**Maximum shift of a host atom and defect formation energy of oxygen interstitials**

Using SevenNet at the SevenNet-l3i5 level, we obtain the maximum shift of a host atom and defect formation energy for 12 oxygen interstitials. The table below summarizes them.

```
crystal	crystal structure	defect	max. shift of a host atom (Å)	defect formation energy (eV)
Ru	hcp	O interstitial, cell of 37 atoms	0.13	3.4
ZrSi	Cmcm	O interstitial, cell of 25 atoms	0.14	-2.2
HfTiC2	R-3m	O interstitial, cell of 29 atoms	0.28	1.2
HfN	rock salt	O interstitial, cell of 33 atoms	0.30	-0.7
PbO2	Pbcn	O interstitial, cell of 25 atoms	0.42	2.7
LiSiBO4	I-4	O interstitial, cell of 36 atoms	0.43	2.2
Al5GaP6	Cm	O interstitial, cell of 49 atoms	0.51	-1.8
Si2GeSnC2	P3m1	O interstitial, cell of 25 atoms	0.68	-1.7
Y2O3	P-3m1	O interstitial, cell of 31 atoms	0.70	0.5
ZnSnO3	R-3	O interstitial, cell of 41 atoms	0.71	2.1
TiO2	I4_1/amd	O interstitial, cell of 31 atoms	0.72	1.7
GaInTe2	P2/m	O interstitial, cell of 25 atoms	0.80	-1.2
```

The O interstitial in GaInTe2 shows the largest maximum shift of a host atom in the table (0.80 Å), while the O interstitial in Ru shows the smallest (0.13 Å). The data reveal no systematic link between the defect formation energy and the maximum shift of a host atom.

The calculations treat the defects as neutral and take the pure elements as the source and sink of the exchanged atoms.